Mean nearest-neighbour distance, band gap and formation energy of crystals that contain germanium

I ran AM05 calculations in Quantum ESPRESSO for 13 crystals that contain germanium, and the table collects their mean nearest-neighbour distance, band gap and formation energy. Mean atomic masses are not from the calculations but from the formulas.

| crystal | structure | mean nearest-neighbour distance (Å) | band gap (eV) | formation energy (eV/atom) | mean atomic mass (u) |
|---|---|---|---|---|---|
| TiWSi2Ge2 | F222 | 2.54 | 0.0 | −0.3943 | 72.2 |
| TiGe | NiAs type | 2.59 | 0.0 | −0.4480 | 60.2 |
| SiGe | NiAs type | 2.60 | 0.0 | 0.2645 | 50.4 |
| TiNbSi2Ge2 | F222 | 2.57 | 0.0 | −0.5877 | 57.0 |
| Al2Ni7Ge2 | P-6m2 | 2.35 | 0.0 | −0.3867 | 55.5 |
| Rb2PtGe2 | P-3m1 | 2.76 | 0.0 | −0.0029 | 102.3 |
| GePb3 | P-4m2 | 2.83 | 0.0 | 0.3021 | 173.6 |
| Sc3GeSn | Pm-3m | 2.68 | 0.0 | −0.4194 | 65.2 |
| Si3Ge | P-4m2 | 2.37 | 0.3 | 0.0085 | 39.2 |
| BaGeO3 | Amm2 | 1.96 | 1.1 | −2.0800 | 51.6 |
| TiGeO4 | F-43m | 1.75 | 4.4 | −2.2955 | 30.7 |
| Sc2HfGeO7 | Cm | 1.88 | 4.4 | −2.9642 | 41.2 |
| Sc2SiGeO7 | Cm | 1.76 | 4.5 | −2.8381 | 27.5 |

The largest mean nearest-neighbour distance in the table belongs to GePb3 (2.83 Å), the smallest to TiGeO4 (1.75 Å). On the whole, mean nearest-neighbour distance falls as band gap rises in this table, with some exceptions. Si3Ge does not fit the trend. Compared with Al2Ni7Ge2, its band gap is larger (0.3 eV against 0.0 eV), while its mean nearest-neighbour distance is larger (2.37 Å against 2.35 Å). Compared with measured band gaps, those from AM05 are usually smaller.